A table of effective hole mass and band gap for crystals that contain bismuth

This table gathers calculated values of effective hole mass and band gap for 7 crystals that contain bismuth. The calculations used PBE and were run in CP2K. The geometries used here come from earlier relaxations with r2SCAN. The mean atomic mass is set by the formula, not by the calculations.

```
crystal    structure  hole mass (mₑ)  band gap (eV)  mean atomic mass (u)
Ba2NbBiO6       Amm2           0.274            0.7                    67
Y2Mg3Bi4       P-43m           0.277            0.9                   121
Ba2NbBiO6       I4/m           0.376            2.2                    67
Sr2NbBiO6       I4/m           0.411            2.1                    57
Ca2NbBiO6       I4/m           0.429            2.0                    48
NbSi2BiO8      I-4m2           0.557            1.0                    41
BiSbO4          Cmmm           0.697            0.9                    66
```

As a general tendency, the effective hole mass is smaller in crystals whose mean atomic mass is higher. Compare BiSbO4 and Ca2NbBiO6: the mean atomic mass is higher for BiSbO4 (66 u against 48 u), while the effective hole mass of BiSbO4 is larger (0.697 mₑ against 0.429 mₑ).